**Calculated gap between filled and empty levels and substitution energy for titanium-doped crystals that contain tellurium**

Listed here are 6 titanium-doped crystals that contain tellurium, each with its gap between filled and empty levels and substitution energy as calculated in VASP at the r2SCAN level.

```
crystal	crystal structure	defect	gap between filled and empty levels (eV)	substitution energy (eV)
Mo3Te4	R-3	Ti-doped, cell of 28 atoms	0.00	-0.74
GaInAg2Te4	I-4	Ti-doped, cell of 40 atoms	0.47	-0.32
GaAgTe2	I-42d	Ti-doped, cell of 32 atoms	0.43	-0.30
Mg2AlAgTe4	I-42m	Ti-doped, cell of 40 atoms	0.69	0.23
HfTe2	Fd-3m	Ti-doped, cell of 48 atoms	0.00	0.58
ScCuTeS	Pmm2	Ti-doped, cell of 32 atoms	0.00	1.47
```

The gap between filled and empty levels does not follow the substitution energy in any recognisable pattern across this set. We consider only neutral defects, with energies taken for atoms exchanged with the pure elements.